Mean nearest-neighbour distance, density and density of states near the Fermi level across crystals that contain germanium

The table below lists the mean nearest-neighbour distance, density and density of states near the Fermi level of 8 crystals that contain germanium, all calculated with r2SCAN in GPAW.

| crystal | structure | mean nearest-neighbour distance (Å) | density (g/cm³) | DOS within 0.2 eV of the Fermi level (states/eV per atom) |
|---|---|---|---|---|
| V2Si3Ge | C2 | 2.483 | 5.46 | 0.46 |
| CuGeAsSe | R3m | 2.368 | 5.52 | 0.13 |
| Ti3Ge | Pm-3n | 2.591 | 5.63 | 1.42 |
| GeSn7 | Cm | 2.749 | 5.60 | 0.05 |
| Ti3WSi2Ge2 | Pm | 2.635 | 7.15 | 0.47 |
| Ti2V2Si3Ge | Pmmm | 2.540 | 5.24 | 0.59 |
| LiMg2Ge | Heusler | 2.897 | 2.84 | 0.45 |
| GeSnC | P3m1 | 2.212 | 5.38 | 0.36 |

At the top end for mean nearest-neighbour distance is LiMg2Ge with 2.897 Å. At the bottom is GeSnC with 2.212 Å. In this set, knowing the density doesn't tell you much about the mean nearest-neighbour distance.